For each of 7 crystals of space group P4/mmm that contain fluorine, the band gap and lattice parameter c were calculated with WC using SIESTA and are given in the table below.

| crystal | band gap (eV) | c (Å) |
|---|---|---|
| TaTeF2 | 0.0 | 5.3468 |
| NbTeF2 | 0.0 | 5.3979 |
| VTeF2 | 0.0 | 5.3973 |
| SrCdF4 | 4.1 | 5.6067 |
| SrMgF4 | 5.7 | 5.5266 |
| BaSrF4 | 6.7 | 6.0107 |
| SrCaF4 | 6.9 | 5.6389 |

Mean band gap: 0.0 eV for the 3 crystals that contain tellurium, 5.8 eV for the rest. The lattice parameter c and the band gap tend to rise together. Where the lattice parameter c is larger, the band gap is mostly larger. Compare SrCdF4 and SrMgF4. The lattice parameter c is 5.6067 Å for SrCdF4 and 5.5266 Å for SrMgF4, and the band gap is 4.1 eV for SrCdF4 and 5.7 eV for SrMgF4. The crystal with the larger lattice parameter c thus has the smaller band gap, against the tendency.